Results for crystals with the rock-salt structure: electronic permittivity and heat capacity at 300 K

The table lists 6 crystals with the rock-salt structure with their electronic permittivity and heat capacity at 300 K. All values were calculated with PBEsol in VASP.

| crystal | electronic relative permittivity | isobaric heat capacity at 300 K (J/(K·mol of atoms)) |
|---|---|---|
| MgO | 3.164 | 19 |
| CaO | 3.852 | 21 |
| ZnO | 5.417 | 22 |
| SrO | 3.886 | 23 |
| CaTe | 6.870 | 25 |
| MgTe | 8.901 | 25 |

The electronic permittivity and the heat capacity at 300 K tend to rise together. A higher electronic permittivity usually comes with a higher heat capacity at 300 K. ZnO and SrO break the tendency. With 5.417, ZnO has a higher electronic permittivity than SrO, which has 3.886. Yet the heat capacity at 300 K of ZnO, 22 J/(K·mol of atoms), is lower than that of SrO, 23 J/(K·mol of atoms). The series MgO 19 J/(K·mol of atoms), CaO 21 J/(K·mol of atoms), SrO 23 J/(K·mol of atoms) replaces one element by the next one down its group. The heat capacity at 300 K increases at every step.